Computed mean nearest-neighbour distances of crystals that contain zirconium

This table covers 10 crystals that contain zirconium. The columns give mean nearest-neighbour distances, calculated with r2SCAN using the unnamed code. The mean atomic mass column is derived from the formula alone.

```
crystal     structure  mean atomic mass (u)  mean nearest-neighbour distance (Å)
ScZrAg5Hg        Amm2                109.52                               2.9294
ZrHf3Si4S4       I4mm                 72.27                               2.5973
LiZrNbCo         Pmm2                 62.50                               2.5770
Zr3C2        P6_3/mmc                 59.54                               2.2738
ZrTiN2           P2/m                 41.78                               2.1846
Zr3HfO8            P1                 48.35                               2.0664
ZrV2CN2          Imm2                 38.86                               2.0640
ZrHfH4           Imma                 45.62                               2.0453
ScZrTaO6       P4_2nm                 45.90                               2.0150
ZrSi2Ge3N8         Pm                 34.10                               1.7907
```

For the mean nearest-neighbour distance, ZrSi2Ge3N8 marks the low end of the table and ScZrAg5Hg the high end. As a tendency, a higher mean atomic mass goes with a larger mean nearest-neighbour distance. One exception involves ScZrTaO6 and ZrTiN2. Of the two, ScZrTaO6 has the higher mean atomic mass, 45.90 u to 41.78 u. Its mean nearest-neighbour distance, at 2.0150 Å, is smaller than the 2.1846 Å of ZrTiN2.